Crystals that contain indium: calculated volume per atom, bulk modulus and linear thermal expansion coefficient at 300 K

I ran PBEsol calculations in VASP for 10 crystals that contain indium, and the table below gives the volume per atom, bulk modulus and linear thermal expansion coefficient at 300 K that came out of them. The mean atomic mass is listed only for reference, since it follows from the formula rather than from the calculations.

```
crystal	volume per atom (Å³)	bulk modulus (GPa)	mean atomic mass (u)	linear thermal expansion at 300 K (×10⁻⁶/K)
InB3P4 (P-4m2)	14.3	130.00	33.9	2.6
InB3P4 (P-43m)	14.6	125.25	33.9	4.1
LiIn2Pt (Heusler)	17.3	99.37	107.9	16.2
ScInAu2 (Heusler)	18.7	120.52	138.4	15.0
AlIn2As3 (P-3m1)	21.1	76.02	80.2	18.2
In2S3 (R-3c)	22.0	79.94	65.2	9.1
ScIn3 (Cu3Au type)	22.1	65.38	97.4	19.0
AlGa2InAs4 (P-42m)	24.1	66.01	72.6	5.0
In2S3 (Cc)	25.4	23.34	65.2	8.0
InI (Cmcm)	34.7	21.07	120.9	40.2
```

The mean atomic mass follows the linear thermal expansion coefficient at 300 K fairly well, in the sense that crystals whose linear thermal expansion coefficient at 300 K is larger mostly have a higher mean atomic mass too. ScIn3 and ScInAu2 go against the trend. With a linear thermal expansion coefficient at 300 K of 19.0 ×10⁻⁶/K, ScIn3 lies above ScInAu2 at 15.0 ×10⁻⁶/K, while its mean atomic mass is lower, at 97.4 u against 138.4 u.